Calculated band gap and mean nearest-neighbour distance of crystals of three elements

A table of 8 crystals of three elements is given below, with the band gap and mean nearest-neighbour distance of each. These quantities were computed with rev-vdW-DF2, and VASP was used for the calculations.

```
crystal    structure  band gap (eV)  mean nearest-neighbour distance (Å)
MgGeF4        Pmn2_1            4.2                                 2.01
GaB3N4          Imm2            1.5                                 1.51
Ge3Sn2C3        P3m1            0.0                                 2.06
Ga2Ge2Te5      P-3m1            0.0                                 2.84
HfWS4           P3m1            0.0                                 2.48
GeSnSe2       P4/mmm            0.0                                 2.92
Sn4Te7S         P3m1            0.0                                 3.01
Ca3SiTe        P-6m2            0.0                                 3.09
```

The largest mean nearest-neighbour distance in the table is found for Ca3SiTe (3.09 Å), and the smallest mean nearest-neighbour distance for GaB3N4 (1.51 Å). A larger band gap mostly goes with a smaller mean nearest-neighbour distance in this table, but not in every case. An exception to this tendency is formed by MgGeF4 and GaB3N4. The band gap of MgGeF4 is larger (4.2 eV against 1.5 eV), yet its mean nearest-neighbour distance (2.01 Å) is larger than that of GaB3N4 (1.51 Å).